## Effective hole mass and minimum direct gap of crystals that contain zinc

Listed are 12 crystals that contain zinc and their effective hole mass and minimum direct gap. The calculations used RPBE and were carried out in SIESTA. The structures were relaxed with a different method, PBEsol, before these calculations. Unlike the other columns, the mean atomic mass needs no calculation. The formula fixes it.

| crystal | structure | mean atomic mass (u) | hole mass (mₑ) | minimum direct gap (eV) |
|---|---|---|---|---|
| Zn4Cd4Te7Se | P3m1 | 105.21 | 0.249 | 1.2 |
| MgZn3CdTe5 | R3m | 97.09 | 0.323 | 1.4 |
| MgZn3CdSe5 | R3m | 72.77 | 0.407 | 1.4 |
| MgZn3CdS5 | R3m | 49.32 | 0.610 | 2.1 |
| Zn4Cd3SnO8 | Cm | 52.84 | 0.995 | 1.4 |
| Sc2ZnGeO6 | P-6m2 | 32.39 | 1.011 | 0.4 |
| Sc2ZnSiO6 | P-6m2 | 27.94 | 1.045 | 0.8 |
| Ta2Zn2O7 | Fd-3m | 54.97 | 1.323 | 2.4 |
| ZnSnO3 | R32 | 46.42 | 1.722 | 1.5 |
| MgZnGeSnO6 | R3 | 37.70 | 2.540 | 2.7 |
| ZnSnO3 | R-3 | 46.42 | 2.683 | 1.8 |
| Sc2ZnSnO6 | P-6m2 | 37.00 | 4.481 | 0.7 |

The effective hole mass is largest for Sc2ZnSnO6, at 4.481 mₑ, and smallest for Zn4Cd4Te7Se, at 0.249 mₑ. In most pairs of crystals, the one with the larger effective hole mass has the lower mean atomic mass. ZnSnO3 (R-3) and Sc2ZnSiO6 go against this. Although ZnSnO3 (R-3) has the larger effective hole mass of the two (2.683 mₑ and 1.045 mₑ), its mean atomic mass of 46.42 u is higher than the 27.94 u of Sc2ZnSiO6. Replacing one element by the next one down its group lowers the effective hole mass each time: MgZn3CdS5 0.610 mₑ, MgZn3CdSe5 0.407 mₑ, MgZn3CdTe5 0.323 mₑ.